Calculated values of mean nearest-neighbour distance and density for 6 crystals of space group P-1 follow. Method: vdW-DF-cx. Program: SIESTA. Mean atomic mass is taken from the formula, not from the calculations.

| crystal | mean nearest-neighbour distance (Å) | density (g/cm³) | mean atomic mass (u) |
|---|---|---|---|
| InSbTe3 | 3.00 | 6.5 | 123.9 |
| Hf4TiSnS12 | 2.51 | 5.5 | 70.3 |
| CuC2S2N2 | 1.43 | 2.6 | 25.7 |
| ZrGe2SnO8 | 1.94 | 6.5 | 40.3 |
| Ba2LaRuO6 | 2.16 | 6.5 | 61.1 |
| MnCuO2 | 1.87 | 5.6 | 37.6 |

Every crystal holds the same place in the order by the mean nearest-neighbour distance as in the order by the mean atomic mass.